For 13 crystals that contain nitrogen we calculated densities with r2SCAN, using VASP, and collected the results in the table. The mean atomic mass is fixed by the chemical formula rather than computed.

\begin{tabular}{lrr}
\hline
crystal & density (g/cm³) & mean atomic mass (u) \\
\hline
Ga3In2Sb3N8 (Pm) & 6.3 & 57.26 \\
Hf3N2O3 (Cmc2\_1) & 9.2 & 76.44 \\
Zn2PbN2 (P-3m1) & 8.8 & 73.19 \\
Nb3Ru2N5 (R-3m) & 8.8 & 55.09 \\
Ta3N5 (Cmcm) & 9.9 & 76.61 \\
Ta2Nb3N5 (C2/m) & 10.9 & 71.07 \\
Hf3TiN4 (Pmm2) & 12.0 & 79.92 \\
TaNb6N7 (R-3) & 9.2 & 59.75 \\
B2SbN (R3m) & 5.4 & 39.35 \\
HfTi3N2 (Pmn2\_1) & 7.4 & 58.35 \\
Al7BN8 (P3m1) & 3.3 & 19.48 \\
Sn3N4 (Fd-3m) & 7.4 & 58.88 \\
TaNb2VN4 (Pmm2) & 9.5 & 59.22 \\
\hline
\end{tabular}

- Crystals with a higher mean atomic mass mostly have a higher density as well.
- An exception appears with Zn2PbN2 (mean atomic mass 73.19 u, density 8.8 g/cm³) and TaNb2VN4 (mean atomic mass 59.22 u, density 9.5 g/cm³): the crystal with the higher mean atomic mass, Zn2PbN2, has the lower density.
- The lower density of Zn2PbN2 comes from its larger volume per atom: 13.9 Å³ for Zn2PbN2 and 10.3 Å³ for TaNb2VN4. This outweighs the heavier atoms of Zn2PbN2.
- No crystal here exceeds the density of Hf3TiN4, which is 12.0 g/cm³, and none falls below that of Al7BN8, which is 3.3 g/cm³.
- A mean density of 9.9 g/cm³ holds for the 4 crystals that contain tantalum, compared with 7.6 g/cm³ for the others.